The table below lists the band gap, electron affinity and ionisation energy of 10 films that contain oxygen, all calculated with revPBE in Quantum ESPRESSO. The geometries used here come from an earlier relaxation with PBEsol.

| crystal | crystal structure | film | band gap (eV) | electron affinity (eV) | ionisation energy (eV) |
|---|---|---|---|---|---|
| HfO2(100) | P4_2/nmc | 10.7 Å | 3.9 | 1.67 | 5.5 |
| LaTaO4(110) | C2/m | 7.7 Å | 4.3 | 1.70 | 6.0 |
| AlHO2(010) | Pnma | 7.1 Å | 4.0 | 2.33 | 6.4 |
| HfTiO4(001) | P-42_1m | 18.5 Å | 2.5 | 2.35 | 4.8 |
| ZrTiPb2O6(010) | Amm2 | 16.0 Å | 2.6 | 2.76 | 5.3 |
| Bi2SeO2(101) | I4/mmm | 11.1 Å | 1.4 | 2.98 | 4.4 |
| SiO2(001) | rutile | 6.7 Å | 2.5 | 4.25 | 6.7 |
| Ta2O5(010) | Pmmn | 19.5 Å | 1.0 | 4.42 | 5.5 |
| YVO4(110) | I4_1/amd | 10.1 Å | 2.8 | 4.59 | 7.4 |
| In2O3(0001) | R-3c | 12.1 Å | 1.4 | 4.76 | 6.2 |

By and large, the band gap falls as the electron affinity rises. Crystals whose electron affinity is larger tend to have a band gap that is smaller. It does not hold for YVO4(110) against Bi2SeO2(101): electron affinity 4.59 eV against 2.98 eV, but band gap 2.8 eV against 1.4 eV, so the band gap of YVO4(110) is larger. For band gap, the extremes are LaTaO4(110) at 4.3 eV and Ta2O5(010) at 1.0 eV, the former being the largest and the latter the smallest in the set. Electron affinity hardly separates AlHO2(010) from HfTiO4(001) (2.33 eV and 2.35 eV), whereas band gap does so clearly (4.0 eV and 2.5 eV).